The table holds 17 crystals that contain tantalum with their mean nearest-neighbour distance and formation energy, all calculated with PET-OMat-S using UPET 0.3.1.

\begin{tabular}{lrrr}
\hline
crystal & structure & mean nearest-neighbour distance (Å) & formation energy (eV/atom) \\
\hline
TaSi7C8 & R3m & 1.91 & -0.1653 \\
Ta2VC2 & R-3m & 2.15 & -0.5785 \\
TaMnN2 & P-6m2 & 2.17 & -0.6280 \\
Ta4CN & P31m & 2.17 & -0.7756 \\
TaNb7N8 & P-6m2 & 2.22 & -1.0792 \\
TaNb2C3 & Immm & 2.23 & -0.5668 \\
Hf2TaN3 & P-6m2 & 2.26 & -1.3709 \\
Ta4PC3 & Pm-3m & 2.32 & -0.3035 \\
TaVSe5 & I4mm & 2.38 & -0.2129 \\
TaNbSi4 & F222 & 2.57 & -0.5111 \\
TaCu6W & P-6m2 & 2.59 & 0.2946 \\
TaNbCo2Ru2 & Imm2 & 2.59 & -0.1209 \\
Ta3Mn3Sb2 & Pmm2 & 2.61 & 0.0767 \\
ZrTi2TaSi4 & Cmmm & 2.63 & -0.4507 \\
TaFeRu2 & Heusler & 2.67 & -0.1585 \\
Ta3As5 & Pmmm & 2.74 & -0.0545 \\
TaNb5W6 & Cm & 2.77 & -0.0335 \\
\hline
\end{tabular}

The formation energy of TaCu6W, 0.2946 eV/atom, is the highest formation energy here, while that of Hf2TaN3, -1.3709 eV/atom, is the lowest formation energy. Where the mean nearest-neighbour distance is larger, the formation energy is usually higher too. The rule is not strict.

Compare Hf2TaN3 and TaSi7C8. The mean nearest-neighbour distance of Hf2TaN3 is larger (2.26 Å against 1.91 Å), and still its formation energy is lower (-1.3709 eV/atom against -0.1653 eV/atom). The mean nearest-neighbour distance hardly separates TaNbSi4 from TaCu6W (2.57 Å against 2.59 Å), while the formation energy does: -0.5111 eV/atom against 0.2946 eV/atom. I split the table: the 4 crystals that contain nitrogen average -0.9634 eV/atom in formation energy, the remaining ones -0.2142 eV/atom.